## Change in volume per atom and maximum atomic spin moment of point defects in crystals that contain hafnium: calculated values

Calculations with PBE in VASP gave the change in volume per atom and maximum atomic spin moment of 7 point defects in crystals that contain hafnium, which the table reports.

| crystal | crystal structure | defect | change in volume (%) | max. spin moment of an atom (μB) |
|---|---|---|---|---|
| Zr3HfO8 | I-42m | 8.33% Bi | 1.6 | 0.169 |
| Y2Hf2O7 | Fd-3m | Bi-doped, cell of 44 atoms | 2.3 | 0.174 |
| Cs2HfCl6 | Fm-3m | S-doped, cell of 36 atoms | 0.2 | 0.476 |
| Ba2HfTiO6 | Amm2 | 8.33% N | 0.8 | 0.508 |
| HfSi2SnO8 | Cmm2 | N-doped, cell of 24 atoms | 0.4 | 0.550 |
| Ba2ZrHfO6 | Fm-3m | 14.3% V | -1.1 | 0.933 |
| HfFe2 | cubic Laves | 25% Mn | 0.2 | 1.918 |

As a tendency, the crystals with the larger maximum atomic spin moments have the smaller changes in volume per atom. The tendency does not hold for N-doped HfSi2SnO8 compared with S-doped Cs2HfCl6. Although the maximum atomic spin moment of N-doped HfSi2SnO8 is larger, at 0.550 μB against 0.476 μB, its change in volume per atom of 0.4 % is larger than the 0.2 % of S-doped Cs2HfCl6.